**Crystals that contain silicon: band gap and effective electron mass**

For 9 crystals that contain silicon, the table gives the band gap and effective electron mass as calculated with SCAN in VASP 6.6.1. The structures were relaxed beforehand with PBE, a different method. The mean atomic mass is not a calculated result but follows from the formula.

```
crystal            mean atomic mass (u)  band gap (eV)  electron mass (mₑ)
HfSiO4 (F-43m)                       45           5.28                0.64
Hf2SiSnO8 (I-4m2)                    53           3.82                0.55
SiO2 (C222_1)                        20           5.99                0.54
Si2N2O (Cmc2_1)                      20           5.38                0.45
Si7SnC8 (Pm)                         26           1.81                0.35
SiGeO4 (I4_1md)                      27           3.30                0.33
ZnSiN2 (Pna2_1)                      30           3.64                0.32
SiGe2SnO8 (P2)                       35           2.36                0.24
ZnSiN2 (P3m1)                        30           0.94                0.23
```

- The effective electron mass ranges from 0.23 mₑ for ZnSiN2 (P3m1) to 0.64 mₑ for HfSiO4.
- In most cases, a crystal with a larger effective electron mass also has a larger band gap.
- One exception is HfSiO4 compared with SiO2: a larger effective electron mass (0.64 mₑ against 0.54 mₑ), but a smaller band gap (5.28 eV against 5.99 eV).